**Work function and density of states near the Fermi level of films with (110) faces**

Given below: work function and density of states near the Fermi level of 9 films with (110) faces. All values were calculated with PBE, using SIESTA. Structures: relaxed with PBEsol before these calculations.

| crystal | crystal structure | film | work function (eV) | DOS within 0.2 eV of the Fermi level (states/eV per atom) |
|---|---|---|---|---|
| IrO2(110) | Pa-3 | 6.9 Å | 5.1 | 0.603 |
| ZrRu(110) | CsCl type | 13.7 Å | 3.7 | 0.609 |
| TiAlCoCu(110) | P4mm | 6.0 Å | 3.9 | 0.624 |
| Fe(110) | bcc | 13.8 Å | 4.6 | 1.004 |
| ReTe2(110) | Pa-3 | 6.9 Å | 4.4 | 1.040 |
| Al2CoRu(110) | P4/mmm | 6.2 Å | 4.6 | 1.075 |
| NiCu2Pt(110) | Pmm2 | 8.5 Å | 5.2 | 1.079 |
| Ti2ZnSi(110) | Pmmm | 4.5 Å | 4.2 | 1.152 |
| Hf(110) | fcc | 4.7 Å | 2.9 | 1.392 |

Work function: maximum 5.2 eV (NiCu2Pt(110)), minimum 2.9 eV (Hf(110)). Density of states near the Fermi level and work function appear unrelated in these data. The density of states near the Fermi level of IrO2(110), 0.603 states/eV per atom, is close to that of ZrRu(110), 0.609 states/eV per atom. Their work functions, 5.1 eV and 3.7 eV, are not.